Crystals with the fluorite structure that contain germanium: minimum optical phonon frequency and density of states near the Fermi level

Calculations with PBEsol in VASP gave the minimum optical phonon frequency and density of states near the Fermi level of the 8 crystals with the fluorite structure that contain germanium listed here.

| crystal | min. optical phonon at Γ (cm⁻¹) | DOS within 0.2 eV of the Fermi level (states/eV per atom) |
|---|---|---|
| GeO2 | 251.95 | 0.107 |
| NiGe2 | 181.57 | 0.367 |
| PtGe2 | 164.63 | 0.419 |
| RuGe2 | 153.49 | 0.802 |
| PdGe2 | 151.76 | 0.384 |
| SiGe2 | 139.00 | 0.499 |
| GeSn2 | 90.86 | 0.397 |
| GePb2 | 74.03 | 0.291 |

In these results, minimum optical phonon frequency and density of states near the Fermi level did not appear to be related in any clear way. For NiGe2 181.57 cm⁻¹, PdGe2 151.76 cm⁻¹, PtGe2 164.63 cm⁻¹, in which one element moved down its group, the minimum optical phonon frequency did not follow a single direction.